## Surface energy and mean nearest-neighbour distance in a set of films with (100) faces

The table gives the surface energy and mean nearest-neighbour distance of 8 films with (100) faces, all of which I computed at the SevenNet-0 level using SevenNet.

```
crystal        crystal structure    film  surface energy (J/m²)  mean nearest-neighbour distance (Å)
SiGeO4(100)                 Cmmm  12.3 Å                   1.03                               1.7845
SiO2(100)                 rutile  10.5 Å                   1.06                               1.7514
CaFe2As2(100)             I4/mmm   7.9 Å                   1.15                               2.4312
WMo(100)                    Cmmm  11.1 Å                   4.25                               2.6615
FeNiB2(100)                I-4m2   4.4 Å                   2.27                               1.9158
GaTlSe2(100)              I4/mcm   4.0 Å                   0.13                               2.6734
Sc2AlSi2(100)             P4/mbm  19.6 Å                   1.35                               2.5655
WSiGe(100)                  I4mm   6.5 Å                   1.41                               2.5863
```

GaTlSe2(100) shows the largest mean nearest-neighbour distance in the table, 2.6734 Å, while SiO2(100) shows the smallest, 1.7514 Å. No consistent trend links the surface energy to the mean nearest-neighbour distance among these crystals.